Change in volume per atom and distance to the site's neighbours of point defects in crystals that contain oxygen

HSE12s calculations in the unnamed plane-wave code give the change in volume per atom and distance to the site's neighbours of the 10 point defects in crystals that contain oxygen listed here.

```json
[
  {"crystal": "BaBiO3", "crystal structure": "R-3", "defect": "Se-doped, cell of 30 atoms", "change in volume (%)": 5.667, "mean distance to neighbours (Å)": 2.73},
  {"crystal": "BaRuO3", "crystal structure": "R-3m", "defect": "Bi-doped, cell of 30 atoms", "change in volume (%)": 4.810, "mean distance to neighbours (Å)": 2.09},
  {"crystal": "SiO2", "crystal structure": "C2/c", "defect": "Bi-doped, cell of 24 atoms", "change in volume (%)": 4.567, "mean distance to neighbours (Å)": 2.07},
  {"crystal": "Ba2IrO4", "crystal structure": "I4/mmm", "defect": "F-doped, cell of 35 atoms", "change in volume (%)": 0.906, "mean distance to neighbours (Å)": 2.19},
  {"crystal": "ZnO", "crystal structure": "zinc blende", "defect": "Mn-doped, cell of 54 atoms", "change in volume (%)": 0.484, "mean distance to neighbours (Å)": 2.03},
  {"crystal": "ZrSiO4", "crystal structure": "I4_1/amd", "defect": "Sb-doped, cell of 48 atoms", "change in volume (%)": 0.413, "mean distance to neighbours (Å)": 2.22},
  {"crystal": "Ba3TiTa2O9", "crystal structure": "P-3m1", "defect": "N-doped, cell of 45 atoms", "change in volume (%)": 0.065, "mean distance to neighbours (Å)": 1.97},
  {"crystal": "Sr3NbAl2O9", "crystal structure": "P-3m1", "defect": "16.7% La", "change in volume (%)": -0.009, "mean distance to neighbours (Å)": 2.70},
  {"crystal": "BiSeO", "crystal structure": "I4/mmm", "defect": "As-doped, cell of 30 atoms", "change in volume (%)": -0.031, "mean distance to neighbours (Å)": 2.30},
  {"crystal": "CaMoO4", "crystal structure": "I4_1/a", "defect": "Sc-doped, cell of 48 atoms", "change in volume (%)": -2.933, "mean distance to neighbours (Å)": 2.27}
]
```

At 5.667 %, the change in volume per atom of Se-doped BaBiO3 is the largest in the table. At -2.933 %, that of Sc-doped CaMoO4 is the smallest. Here the distance to the site's neighbours says little about the change in volume per atom. The 4 crystals that contain barium have a mean change in volume per atom of 2.862 %, the others one of 0.415 %. Similar distance to the site's neighbours does not mean similar change in volume per atom: Se-doped BaBiO3 and Sr3NbAl2O9 with 16.7% La have 2.73 Å and 2.70 Å, but 5.667 % and -0.009 %.